Poisson's ratio, elastic constant C44 and lattice parameter c of selected crystals of space group I-4m2 that contain ruthenium

The table lists the Poisson's ratio, elastic constant C44 and lattice parameter c of 11 crystals of space group I-4m2 that contain ruthenium, calculated with PBEsol in the unnamed code.

\begin{tabular}{lrrr}
\hline
crystal & Poisson's ratio & C44 (GPa) & c (Å) \\
\hline
AlCuRu2 & 0.360 & 114.8 & 7.26 \\
TiGaAgRu & 0.409 & 63.7 & 8.36 \\
ZrPtRuSi2 & 0.293 & 79.4 & 9.92 \\
Cu2AgRu & 0.401 & 78.8 & 7.62 \\
TiAgRu2 & 0.321 & 132.4 & 7.83 \\
NbAl2Ru & 0.361 & 61.4 & 7.68 \\
TiPtRuSi2 & 0.343 & 38.9 & 9.79 \\
HfNiRuSi2 & 0.295 & 93.7 & 9.85 \\
TaAl2Ru & 0.347 & 73.3 & 7.70 \\
HfPdRuSi2 & 0.308 & 74.2 & 9.93 \\
TiCuAgRu & 0.356 & 93.5 & 8.60 \\
\hline
\end{tabular}

The Poisson's ratio ranges from 0.293 for ZrPtRuSi2 to 0.409 for TiGaAgRu. Where the Poisson's ratio is higher, the lattice parameter c is mostly smaller. Compare TiGaAgRu with AlCuRu2: the Poisson's ratio is 0.409 and 0.360 respectively, so TiGaAgRu has the higher Poisson's ratio, yet its lattice parameter c is larger (8.36 Å against 7.26 Å). Splitting the table, the 4 crystals that contain silicon average 0.310 in Poisson's ratio, while the others average 0.365. TiPtRuSi2 (0.343) and TaAl2Ru (0.347) are close in Poisson's ratio. Their lattice parameters c, 9.79 Å and 7.70 Å, are not.